For 18 crystals that contain tin, the effective electron mass and band gap were computed with LDA using SIESTA, and the results are collected in the following table. The crystal structures used here had previously been relaxed with r2SCAN+rVV10. Unlike the other columns, the mean atomic mass is obtained directly from the composition.

\begin{tabular}{lrrr}
\hline
crystal & mean atomic mass (u) & electron mass (mₑ) & band gap (eV) \\
\hline
Ca2GeSnF8 (P4mm) & 35.29 & 0.735 & 3.7 \\
Sr2GeSnF8 (P4mm) & 43.21 & 0.733 & 3.7 \\
Ge3SnO6 (R3) & 43.26 & 1.181 & 2.8 \\
HfSnO3 (R-3) & 69.04 & 0.966 & 2.1 \\
NbSn2BiO6 (R3) & 63.53 & 1.176 & 1.8 \\
SnPb3O6 (R3) & 83.63 & 0.793 & 1.8 \\
MgSnO2 (P4/nmm) & 43.75 & 0.579 & 1.7 \\
Si3SnO6 (R3) & 29.90 & 1.249 & 1.3 \\
MgZn2Sn5O8 (Pmm2) & 54.79 & 0.622 & 1.3 \\
Zn3Sn5O8 (P4mm) & 57.36 & 0.742 & 1.2 \\
Mg3Sn5O8 (P4mm) & 49.65 & 0.549 & 1.2 \\
Mg2ZnSn5O8 (Pmm2) & 52.22 & 0.530 & 1.2 \\
Mg2ZnSn3O6 (Pm) & 47.18 & 0.509 & 1.2 \\
PtSnS4 (C2/m) & 73.67 & 0.424 & 0.7 \\
Sn8TeS7 (Cm) & 81.36 & 0.294 & 0.7 \\
Sn8TeSe7 (Cm) & 101.88 & 0.207 & 0.6 \\
MgSnS2 (P4/nmm) & 51.78 & 0.574 & 0.5 \\
SnBiSbTe4 (R-3m) & 137.12 & 0.121 & 0.4 \\
\hline
\end{tabular}

The smallest effective electron mass was calculated for SnBiSbTe4, 0.121 mₑ, whereas Si3SnO6 reaches the largest effective electron mass in the set, 1.249 mₑ. In general, the band gap is larger where the effective electron mass is larger. Compare Si3SnO6 and Sr2GeSnF8: the effective electron mass is larger for Si3SnO6 (1.249 mₑ against 0.733 mₑ), whereas the band gap of Si3SnO6 is smaller (1.3 eV against 3.7 eV). This does not follow the tendency. The band gaps given by LDA are typically below the measured values.